**Films with (10-11) faces: density of states near the Fermi level and net spin moment per atom**

The table lists the density of states near the Fermi level and net spin moment per atom of 7 films with (10-11) faces, calculated with HSE06 in the unnamed plane-wave code. Structures: relaxed with PBEsol before the calculations reported here.

\begin{tabular}{lrrrr}
\hline
crystal & crystal structure & film & DOS within 0.2 eV of the Fermi level (states/eV per atom) & net moment per atom (μB) \\
\hline
InFe4Sn3(10-11) & – & 8 Å, In at the surface & 0.336 & 1.37 \\
Fe4Sn3Pb(10-11) & – & 8 Å, Pb at the surface & 0.288 & 1.36 \\
FeSn(10-11) & – & 8 Å, Sn at the surface & 0.284 & 1.35 \\
Fe4GeSn3(10-11) & – & 8 Å, Ge at the surface & 0.265 & 1.34 \\
Ni(10-11) & R-3m & 10.5 Å & 0.276 & 0.89 \\
Mn2Al3B10(10-11) & – & 10 Å, Mn at the surface & 0.123 & 0.47 \\
CrB2(10-11) & P6/mmm & 5.8 Å & 0.132 & 0.45 \\
\hline
\end{tabular}

Where the density of states near the Fermi level is higher, the net spin moment per atom tends to be larger as well. Ni(10-11) breaks this tendency: its density of states near the Fermi level is higher than that of Fe4GeSn3(10-11) (0.276 states/eV per atom against 0.265 states/eV per atom), yet its net spin moment per atom is smaller (0.89 μB against 1.34 μB).

For the 4 crystals that contain tin, the mean net spin moment per atom is 1.35 μB. For the rest it is 0.60 μB. The largest net spin moment per atom belongs to InFe4Sn3(10-11), at 1.37 μB, and the smallest net spin moment per atom to CrB2(10-11), at 0.45 μB.